Crystals of space group F-43m that contain niobium: lattice parameter a, formation energy and density

Listed below are 11 crystals of space group F-43m that contain niobium with their lattice parameter a, formation energy and density. These are calculated values, obtained with PBEsol in Quantum ESPRESSO 7.5. I should add that the mean atomic mass comes from the formula, not from the calculations.

| crystal | mean atomic mass (u) | a (Å) | formation energy (eV/atom) | density (g/cm³) |
|---|---|---|---|---|
| TaNb5 | 107.6 | 7.580 | 0.149 | 9.84 |
| BaNaNbBiO6 | 55.8 | 8.353 | −2.139 | 6.36 |
| KSrNbSbO6 | 43.7 | 8.170 | −2.266 | 5.33 |
| KNaTaNbO6 | 43.2 | 7.933 | −2.653 | 5.75 |
| CsCaHfNbO6 | 54.0 | 8.172 | −2.879 | 6.58 |
| KCaZrNbO6 | 35.9 | 8.083 | −2.926 | 4.52 |
| SrLiZrNbO6 | 37.5 | 8.069 | −2.927 | 4.74 |
| NaCaHfNbO6 | 43.0 | 8.023 | −2.954 | 5.54 |
| RbCaHfNbO6 | 49.3 | 8.100 | −2.955 | 6.16 |
| NaLaTiNbO6 | 39.9 | 7.841 | −2.959 | 5.49 |
| KCaHfNbO6 | 44.7 | 8.045 | −2.971 | 5.70 |

Of the crystals in the table, TaNb5 has the highest density, at 9.84 g/cm³, and KCaZrNbO6 has the lowest density, at 4.52 g/cm³. There is a general tendency for the mean atomic mass to be higher where the density is higher.

For NaCaHfNbO6 and KSrNbSbO6 the tendency is reversed. The density is 5.54 g/cm³ for NaCaHfNbO6 and 5.33 g/cm³ for KSrNbSbO6, while the mean atomic mass is 43.0 u and 43.7 u, so that the mean atomic mass of NaCaHfNbO6 is lower despite its higher density. One might expect KSrNbSbO6 to be denser than NaCaHfNbO6, since its atoms are heavier. They are, however, spread over more room (13.6 Å³ per atom against 12.9 Å³), and this accounts for its lower density.